### Mean nearest-neighbour distance and density of crystals that contain germanium

The mean nearest-neighbour distance and density of 11 crystals that contain germanium follow. They were calculated with VASP 6.6.1, using r2SCAN. The mean atomic mass is taken directly from the formula.

| crystal | mean nearest-neighbour distance (Å) | mean atomic mass (u) | density (g/cm³) |
|---|---|---|---|
| GePbC (P-3m1) | 2.091 | 97.3 | 7.916 |
| VMoGe4 (Pmc2_1) | 2.573 | 72.9 | 7.849 |
| HfSiGeSnO8 (Cmmm) | 1.863 | 43.8 | 7.005 |
| Ga5GePb2 (P3m1) | 2.628 | 104.5 | 6.923 |
| GeSn2Pb (P-4m2) | 2.751 | 129.3 | 6.417 |
| In2CdGeSb4 (I-42m) | 2.730 | 112.7 | 5.601 |
| Ge2Sn (Imm2) | 2.528 | 88.0 | 5.470 |
| GeSnC (P3m1) | 2.214 | 67.8 | 5.365 |
| MgZn3Si2Ge2N8 (P1) | 1.843 | 33.4 | 5.085 |
| CdGeAsP (I2_12_12_1) | 2.429 | 72.7 | 5.067 |
| GeSnO4 (P2) | 1.795 | 42.6 | 4.365 |

The mean nearest-neighbour distance is largest for GeSn2Pb, 2.751 Å, and smallest for GeSnO4, 1.795 Å. As a rule, the mean nearest-neighbour distance is larger where the mean atomic mass is higher. The rule is not strict. Compare GePbC and VMoGe4. The mean atomic mass of GePbC is higher: 97.3 u against 72.9 u. But its mean nearest-neighbour distance is smaller: 2.091 Å against 2.573 Å.